Computed effective electron mass, minimum direct gap and effective hole mass across crystals that contain sulfur

Calculations with PBE in GPAW gave the effective electron mass, minimum direct gap and effective hole mass of 11 crystals that contain sulfur, which are listed here. Prior to these calculations, the structures were relaxed with PBEsol. No calculation is involved in the mean atomic mass, which is determined by the formula.

<table>
<tr><th>crystal</th><th>electron mass (mₑ)</th><th>minimum direct gap (eV)</th><th>hole mass (mₑ)</th><th>mean atomic mass (u)</th></tr>
<tr><td>SiGeS4 (I-4)</td><td>0.81</td><td>2.61</td><td>1.1</td><td>38</td></tr>
<tr><td>MgZn2CdS4 (Pm)</td><td>0.19</td><td>2.05</td><td>0.5</td><td>49</td></tr>
<tr><td>CaCS3 (R-3c)</td><td>0.88</td><td>1.65</td><td>1.2</td><td>30</td></tr>
<tr><td>AlGaAg2S4 (I-4)</td><td>0.19</td><td>1.48</td><td>0.6</td><td>55</td></tr>
<tr><td>In4SeS3 (Pm)</td><td>0.23</td><td>1.47</td><td>0.3</td><td>79</td></tr>
<tr><td>CeSO (half-Heusler)</td><td>2.81</td><td>1.25</td><td>1.2</td><td>63</td></tr>
<tr><td>ZnCd3Se2S2 (Cmm2)</td><td>0.10</td><td>0.97</td><td>0.3</td><td>78</td></tr>
<tr><td>ZrS2 (P2_1/c)</td><td>0.56</td><td>0.92</td><td>0.4</td><td>52</td></tr>
<tr><td>GeSnSeS (Pmc2_1)</td><td>0.18</td><td>0.87</td><td>0.3</td><td>76</td></tr>
<tr><td>Zn3Cd3Se5S (P3m1)</td><td>0.09</td><td>0.68</td><td>0.3</td><td>80</td></tr>
<tr><td>Cd2TeS (P-4m2)</td><td>0.08</td><td>0.57</td><td>0.2</td><td>96</td></tr>
</table>

The effective electron mass and the effective hole mass generally rise together across the table. ZrS2 and AlGaAg2S4 run against this tendency: ZrS2 has the larger effective electron mass (0.56 mₑ against 0.19 mₑ), yet its effective hole mass is smaller (0.4 mₑ against 0.6 mₑ). The mean effective electron mass is 0.12 mₑ among the 4 crystals that contain cadmium and 0.81 mₑ among the others.

Some of these crystals exist only on paper, and calculations of this type do not tell whether all of them can be made.